## Calculated band gap and electron affinity of films with (001) faces that contain oxygen

This table holds 6 films with (001) faces that contain oxygen. Its columns give the band gap and electron affinity. All values came from PBE calculations in VASP 6.6.1. A prior relaxation with r2SCAN supplied the crystal structures.

\begin{tabular}{lrrrr}
\hline
crystal & crystal structure & film & band gap (eV) & electron affinity (eV) \\
\hline
SiO2(001) & rutile & 5.3 Å & 4.4 & 3.5 \\
ZrO2(001) & P2\_1/c & 5.2 Å & 3.9 & 3.1 \\
ZrHfO4(001) & P-42\_1m & 19.3 Å & 3.5 & 2.0 \\
HfO2(001) & Pbca & 5.1 Å & 3.3 & 4.0 \\
LuVO4(001) & I4\_1/a & 5.5 Å & 3.0 & 4.4 \\
Sc2TaNbO8(001) & Immm & 10.3 Å & 2.0 & 4.9 \\
\hline
\end{tabular}

- Sc2TaNbO8(001) had the largest electron affinity in the table, 4.9 eV. ZrHfO4(001) had the smallest, 2.0 eV.
- Electron affinity and band gap tended to move in opposite directions. A larger electron affinity usually came with a smaller band gap.
- An exception appeared with SiO2(001). Its electron affinity of 3.5 eV exceeded the 2.0 eV of ZrHfO4(001). Its band gap of 4.4 eV was nonetheless larger than that of ZrHfO4(001), which was 3.5 eV.